**Mean nearest-neighbour distance, formation energy and band gap of crystals that contain scandium**

Using VASP at the OFR2 level, the mean nearest-neighbour distance, formation energy and band gap were computed for 10 crystals that contain scandium, and the table below reports them.

| crystal | mean nearest-neighbour distance (Å) | formation energy (eV/atom) | band gap (eV) |
|---|---|---|---|
| Ba2ScAl3O8 (P3) | 1.9194 | -3.12 | 3.7 |
| ScPd2Sn (Heusler) | 2.8173 | -0.86 | 0.0 |
| Ba2ScTaO6 (Fm-3m) | 2.1892 | -3.34 | 3.2 |
| YScV2O8 (I-4) | 1.8190 | -3.06 | 2.5 |
| ScHf5 (P-62m) | 3.0993 | -0.01 | 0.0 |
| ScTi5 (P-62m) | 2.8837 | 0.03 | 0.0 |
| YScC3N6 (Cm) | 1.4196 | -0.84 | 2.1 |
| Sc2C3N6 (C2/m) | 1.4057 | -0.79 | 1.8 |
| ScTa5 (P-62m) | 2.9227 | 0.30 | 0.0 |
| ScVO4 (I4_1/a) | 1.8080 | -2.99 | 2.5 |

- Among all entries, ScTa5 shows the highest formation energy and Ba2ScTaO6 the lowest formation energy, with values of 0.30 eV/atom and -3.34 eV/atom respectively.
- For most pairs of crystals in the table, the one whose formation energy is higher has the smaller band gap.
- One exception is Sc2C3N6 compared with ScPd2Sn. Although the formation energy of Sc2C3N6 is higher, at -0.79 eV/atom against -0.86 eV/atom, its band gap of 1.8 eV is larger than the 0.0 eV of ScPd2Sn.
- If the crystals that contain oxygen are taken separately, their 4 values of formation energy average -3.13 eV/atom, whereas the others average -0.36 eV/atom.

It should be kept in mind that these results do not show whether the crystals can all be made, as some are purely theoretical.